This table covers 14 crystals of space group Immm. For each, it gives the density and mean nearest-neighbour distance. We calculated them with PBEsol in VASP.

| crystal | density (g/cm³) | mean nearest-neighbour distance (Å) |
|---|---|---|
| K5Br2Cl3 | 2.37 | 3.1438 |
| Al2Cd | 5.03 | 2.8801 |
| GaSb | 6.99 | 2.8347 |
| Y2AlNi2 | 5.89 | 2.6294 |
| Co2PtGe6 | 8.82 | 2.4444 |
| Y3In2N5 | 6.87 | 2.3809 |
| Ca4CdO5 | 4.35 | 2.3672 |
| Sc2HfN3 | 7.68 | 2.2238 |
| Ta2NbC3 | 12.37 | 2.2167 |
| Sc6GaN7 | 4.73 | 2.2075 |
| Zn2SnO3 | 6.93 | 2.1172 |
| Ti2VCN2 | 5.63 | 2.0767 |
| Li2CuO2 | 3.73 | 1.9330 |
| Ta3NiC4 | 13.26 | 1.8618 |

In this set, the mean nearest-neighbour distance does not follow the density in any clear way. The mean density is 10.42 g/cm³ for the 3 crystals that contain carbon. It is 5.76 g/cm³ for the remaining ones.